For 8 crystals of three elements, the mean nearest-neighbour distance and density were calculated with UPET at the PET-MAD-S 1.6 level and are given in the table. Values of the mean atomic mass follow from the composition and were not obtained from the calculations.

```
crystal,mean nearest-neighbour distance (Å),density (g/cm³),mean atomic mass (u)
WSnO5 (Pmn2_1),1.873,6.5,54.65
Si7GeC8 (P3m1),1.892,3.6,22.83
ScAl3O6 (P-3m1),1.893,3.8,22.19
ScInN2 (Pmmm),2.260,6.5,46.95
Ga3Sb2As (Imm2),2.530,5.5,87.94
Al6CuRu2 (C2/m),2.560,5.7,47.51
TaIrGe (half-Heusler),2.596,13.7,148.60
SnPb4Te5 (R-3m),3.251,7.6,158.55
```

TaIrGe has the highest density (13.7 g/cm³) and Si7GeC8 the lowest (3.6 g/cm³). For most crystals in the table, a higher mean atomic mass corresponds to a higher density. Ga3Sb2As has a higher mean atomic mass than ScInN2 (87.94 u against 46.95 u), but its density is lower (5.5 g/cm³ against 6.5 g/cm³). Ga3Sb2As has heavier atoms than ScInN2, yet it has the lower density. The explanation is the volume per atom, which is 26.75 Å³ for Ga3Sb2As and 11.92 Å³ for ScInN2.